# Table of band gap and density for crystals of space group C222 that contain oxygen

The table lists the band gap and density of 13 crystals of space group C222 that contain oxygen. I calculated all values with r2SCAN in VASP 6.6.1.

| crystal | band gap (eV) | density (g/cm³) |
|---|---|---|
| Si2CO6 | 6.7 | 2.6 |
| ZrHf2O6 | 5.0 | 4.1 |
| Zr2HfSnO8 | 4.7 | 6.0 |
| ZrHf2GeO8 | 4.6 | 6.9 |
| ZrHfGe2O8 | 3.6 | 6.1 |
| Zr2HfTiO8 | 3.4 | 5.5 |
| HfTi3O8 | 2.7 | 5.2 |
| MgZn5O6 | 1.6 | 5.2 |
| TiV3O8 | 0.0 | 4.1 |
| V2O | 0.0 | 5.9 |
| HfTa2VO8 | 0.0 | 7.6 |
| HfV3O8 | 0.0 | 5.5 |
| Zr3MoO8 | 0.0 | 4.9 |

For Zr2HfSnO8 the band gap is 4.7 eV and for V2O it is 0.0 eV, a clear difference, even though their density values, 6.0 g/cm³ and 5.9 g/cm³, are nearly the same. Knowing the density of a crystal in this set says little about its band gap. Crystals that contain vanadium (4 of them) average 0.0 eV in band gap, while the others average 3.6 eV.